Computed values for crystals of space group Amm2: density, formation energy and shear modulus

Calculations with PET-OMat-S, performed in UPET, provide the density, formation energy and shear modulus of 14 crystals of space group Amm2, which are shown in the table.

| crystal | density (g/cm³) | formation energy (eV/atom) | shear modulus (GPa) |
|---|---|---|---|
| Gd2SiGe | 7.443 | −0.802 | 38.7 |
| Mg4SiGe3 | 3.653 | 0.002 | 17.6 |
| Zr3Ta3In4 | 9.926 | 0.131 | 58.7 |
| Co3Ir3W2 | 17.391 | −0.220 | 157.3 |
| InNi2Cu | 9.206 | −0.061 | 47.6 |
| FePdB2 | 8.219 | −0.082 | 89.3 |
| GdYGe2 | 6.925 | −0.866 | 46.9 |
| Zr3Ta3Ga4 | 9.952 | −0.354 | 89.5 |
| Ba2AlSb | 4.601 | −0.611 | 15.3 |
| Co3Ni5B4 | 8.187 | −0.259 | 104.8 |
| MnWSi2 | 9.343 | −0.084 | 75.5 |
| Ga4SbAs3 | 5.117 | −0.260 | 34.3 |
| Zr3Ta2CN4 | 9.768 | −1.100 | 131.9 |
| MnFeNi9Pt | 10.048 | −0.087 | 87.3 |

Of all the entries, Mg4SiGe3 shows the lowest density and Co3Ir3W2 the highest, with values of 3.653 g/cm³ and 17.391 g/cm³ respectively. As a rule, though not without exceptions, the crystals whose density is higher are also those whose shear modulus is higher. Not every pair follows this rule. With 9.926 g/cm³ against 8.187 g/cm³, Zr3Ta3In4 has a higher density than Co3Ni5B4, but its shear modulus is lower: 58.7 GPa compared with 104.8 GPa.